**Calculated ionisation energy, surface energy, electron affinity and minimum direct gap of films that contain indium**

Here we compare 12 films that contain indium by their ionisation energy, surface energy, electron affinity and minimum direct gap. The values are not measured but calculated, with PBEsol in GPAW 26.7.0.

```
crystal          crystal structure    film  ionisation energy (eV)  surface energy (J/m²)  electron affinity (eV)  minimum direct gap (eV)
InCuO2(11-20)                 R-3m   9.9 Å                    4.63                  0.968                   4.340                    0.287
GaInP2(11-20)                  R3m   4.0 Å                    5.48                  0.638                   3.615                    2.094
GaInAs2(010)                    Cm   8.3 Å                    4.96                  0.580                   3.962                    1.021
GaInSe2(100)                Pmn2_1   6.0 Å                    5.42                  0.568                   4.862                    0.636
In3SbAsP(010)                 Imm2  10.9 Å                    4.67                  0.530                   4.173                    0.500
Ga3InAs4(010)                   Cm   4.1 Å                    5.49                  0.484                   3.744                    1.742
In2PN(11-20)                  P3m1   7.6 Å                    5.27                  0.478                   4.611                    0.685
GaInBiAs(11-20)                R3m  11.0 Å                    4.43                  0.465                   4.096                    0.334
InAlSb2(11-20)                P3m1  11.2 Å                    4.83                  0.456                   3.981                    1.140
GaIn2Sb3(100)                I-4m2   4.5 Å                    4.79                  0.415                   4.046                    0.741
InCuSe2(11-20)                P3m1   4.1 Å                    5.07                  0.305                   4.028                    1.040
LiInTe2(11-20)                P3m1   9.0 Å                    5.54                  0.227                   4.458                    1.087
```

There is a tendency for electron affinity and minimum direct gap to run in opposite directions: a larger electron affinity generally comes with a smaller minimum direct gap. The tendency has exceptions. One is GaInSe2(100), which has a larger electron affinity than InCuO2(11-20) (4.862 eV against 4.340 eV) but a minimum direct gap of 0.636 eV, larger than the 0.287 eV of InCuO2(11-20). No crystal in the table exceeds GaInSe2(100) in electron affinity, which reaches 4.862 eV there, and none falls below GaInP2(11-20), at 3.615 eV.